### Table of band gaps for crystals that contain oxygen

We use ABINIT to calculate, with PBE, the band gaps of 9 crystals that contain oxygen. The table collects the results. Before these calculations, we relax the crystal structures with PBEsol. The formula gives the mean atomic mass directly, independent of the calculations.

| crystal | structure | mean atomic mass (u) | band gap (eV) |
|---|---|---|---|
| LiNO3 | R-3c | 13.79 | 3.08 |
| TiSi3O8 | Cmmm | 21.68 | 1.83 |
| Si3SnO8 | Cmmm | 27.58 | 3.35 |
| LiMoO2 | R-3m | 33.72 | 0.00 |
| Ca2TaAlO6 | P4/mmm | 38.41 | 1.83 |
| Y2O3 | Ia-3 | 45.16 | 4.27 |
| LiInO | P4/mmm | 45.92 | 0.00 |
| Ti2SnPb3O9 | P4mm | 65.34 | 1.68 |
| Lu2SO2 | P-3m1 | 82.80 | 3.12 |

The mean atomic mass does not follow the band gap in any clear way across these crystals.

Band gaps calculated with PBE are usually smaller than measured ones.